Calculations with PBE, carried out in GPAW, give the formation energy, density of states at the Fermi level and mean nearest-neighbour distance of the 10 crystals that contain tantalum listed below.

| crystal | formation energy (eV/atom) | DOS at the Fermi level (states/eV per atom) | mean nearest-neighbour distance (Å) |
|---|---|---|---|
| TiTaCN (P3m1) | −0.8082 | 0.431 | 2.2119 |
| TaN (WC type) | −1.1324 | 0.034 | 2.2369 |
| Ta3NbC4 (Pm-3m) | −0.6446 | 0.352 | 2.2388 |
| Ta4Ge3C (P-43m) | 0.6753 | 0.530 | 2.2434 |
| TaMn (Cmmm) | 0.0544 | 0.989 | 2.5733 |
| Ta2NbSi6 (C222) | −0.5052 | 0.361 | 2.5855 |
| TaV2 (cubic Laves) | −0.1080 | 1.919 | 2.6708 |
| TaAl2 (P6_222) | −0.0660 | 0.570 | 2.7266 |
| TaW (Cmmm) | −0.0540 | 0.777 | 2.7903 |
| TaAs2 (P6_222) | −0.0966 | 0.566 | 2.8068 |

Where the formation energy is higher, the density of states at the Fermi level is mostly higher too. For Ta4Ge3C and TaV2 the tendency does not hold. With 0.6753 eV/atom, the formation energy of Ta4Ge3C is higher than the −0.1080 eV/atom of TaV2, yet its density of states at the Fermi level, 0.530 states/eV per atom, is lower than 1.919 states/eV per atom. TaV2 has the highest density of states at the Fermi level in the table, 1.919 states/eV per atom, and TaN the lowest density of states at the Fermi level, 0.034 states/eV per atom.